# Summary of formation energy, volume per atom and minimum optical phonon frequency for crystals that contain phosphorus

Calculated values of formation energy, volume per atom and minimum optical phonon frequency are given below for 9 crystals that contain phosphorus. All calculations used SevenNet-0+D3(BJ) and were run in SevenNet 0.13.0.

| crystal | formation energy (eV/atom) | volume per atom (Å³) | min. optical phonon at Γ (cm⁻¹) |
|---|---|---|---|
| NaPF4 (Cmcm) | −2.33 | 15.3 | −58.83 |
| Al2Ga2InP5 (Imm2) | −0.43 | 21.1 | 55.73 |
| AlGaSbP (I2_12_12_1) | −0.25 | 24.0 | 82.43 |
| Ga5As4P (R3m) | −0.33 | 22.3 | 39.91 |
| Al4GaSb2P3 (R3m) | −0.30 | 23.2 | 29.76 |
| Ga4SbAsP2 (Pmm2) | −0.28 | 22.4 | 57.07 |
| Al2GaIn4P7 (R3m) | −0.29 | 23.1 | 30.42 |
| TiP2O6F2 (P-3m1) | −2.61 | 13.1 | −39.64 |
| AlGa3In2P6 (P3m1) | −0.33 | 21.9 | 34.93 |

The data suggest that the formation energy is generally higher for crystals with a higher minimum optical phonon frequency. Al2Ga2InP5 and Al4GaSb2P3 are an exception: the minimum optical phonon frequency of Al2Ga2InP5 is higher (55.73 cm⁻¹ against 29.76 cm⁻¹), but its formation energy of −0.43 eV/atom is lower than that of Al4GaSb2P3 (−0.30 eV/atom).

In the table of phonon frequencies, a negative value denotes an imaginary frequency. Where one appears, the structure is not stable in this form.